### Calculated densities of crystals that contain copper

We calculated the densities of 9 crystals that contain copper with HISS, using the unnamed code, and collected the results in the table below. The mean atomic mass is not a calculated result. It follows directly from the formula.

\begin{tabular}{lrr}
\hline
crystal & mean atomic mass (u) & density (g/cm³) \\
\hline
CuRh2 (I4/mmm) & 90 & 11.4 \\
Ni4CuSn2Sb (I4/mmm) & 82 & 8.4 \\
Cd8CuPt3 (Pm-3m) & 129 & 9.9 \\
Cd8Cu3Pt (Pm-3m) & 107 & 8.5 \\
Cu3AsS4 (P-43m) & 49 & 4.5 \\
ScCu (CsCl type) & 54 & 5.2 \\
CuPt2 (I4/mmm) & 151 & 17.9 \\
Sr2NiCuAs2 (P-6m2) & 75 & 5.7 \\
Cu3Sn (Pmmn) & 77 & 9.0 \\
\hline
\end{tabular}

On the whole, the mean atomic mass goes up with the density: where the density is higher, the mean atomic mass is mostly higher too. For CuRh2 against Cd8CuPt3 it works the other way: the higher density belongs to CuRh2 (11.4 g/cm³ against 9.9 g/cm³), but the mean atomic mass of CuRh2 is lower (90 u against 129 u). Although the atoms in Cd8CuPt3 are heavier than those in CuRh2, Cd8CuPt3 is less dense, because each atom occupies more volume: 21.6 Å³ compared with 13.1 Å³.